## Table of films that contain nitrogen with their ionisation energy, band gap and electron affinity

Each row of the table belongs to one of 9 films that contain nitrogen and shows its ionisation energy, band gap and electron affinity, as SIESTA calculates them with PBE. We use crystal structures that LDA relaxed beforehand.

\begin{tabular}{lrrrrr}
\hline
crystal & crystal structure & film & ionisation energy (eV) & band gap (eV) & electron affinity (eV) \\
\hline
Ga3As2N(11-20) & P3m1 & 3.7 Å & 5.4 & 2.2 & 3.19 \\
Zr2SN2(11-20) & P6\_3/mmc & 7.1 Å & 5.5 & 1.7 & 3.86 \\
Sc2InN3(11-20) & P3m1 & 3.4 Å & 3.7 & 1.7 & 2.01 \\
ScAlN2(11-20) & P-6m2 & 5.2 Å & 3.4 & 1.1 & 2.24 \\
Sc2AlIn3N6(010) & C2/m & 9.5 Å & 3.8 & 0.7 & 3.09 \\
MgSnN2(11-20) & R3m & 6.7 Å & 4.8 & 0.5 & 4.31 \\
LuYN2(110) & P4/mmm & 4.7 Å & 2.4 & 0.4 & 2.08 \\
ScInN2(110) & P4/mmm & 11.3 Å & 3.6 & 0.2 & 3.39 \\
SiGeSnN4(010) & P2\_1/m & 7.8 Å & 5.4 & 0.2 & 5.25 \\
\hline
\end{tabular}

The ionisation energy and the electron affinity tend to rise together: a higher ionisation energy usually comes with a larger electron affinity. Compare Sc2InN3(11-20) with ScAlN2(11-20): the ionisation energy is 3.7 eV for Sc2InN3(11-20) and 3.4 eV for ScAlN2(11-20), while the electron affinity is 2.01 eV and 2.24 eV. So the crystal with the higher ionisation energy here has the smaller electron affinity. Sc2AlIn3N6(010) and ScInN2(110) also break the tendency: Sc2AlIn3N6(010) has the higher ionisation energy, 3.8 eV against 3.6 eV, but its electron affinity of 3.09 eV is smaller than the 3.39 eV of ScInN2(110). Compare Zr2SN2(11-20) and SiGeSnN4(010): the ionisation energy is 5.5 eV and 5.4 eV, nearly equal, while the electron affinity is 3.86 eV and 5.25 eV. Splitting the table, we find a mean electron affinity of 2.68 eV for the 4 crystals that contain scandium and of 3.74 eV for all others. Of all entries, SiGeSnN4(010) has the largest electron affinity, at 5.25 eV, and Sc2InN3(11-20) the smallest electron affinity, at 2.01 eV.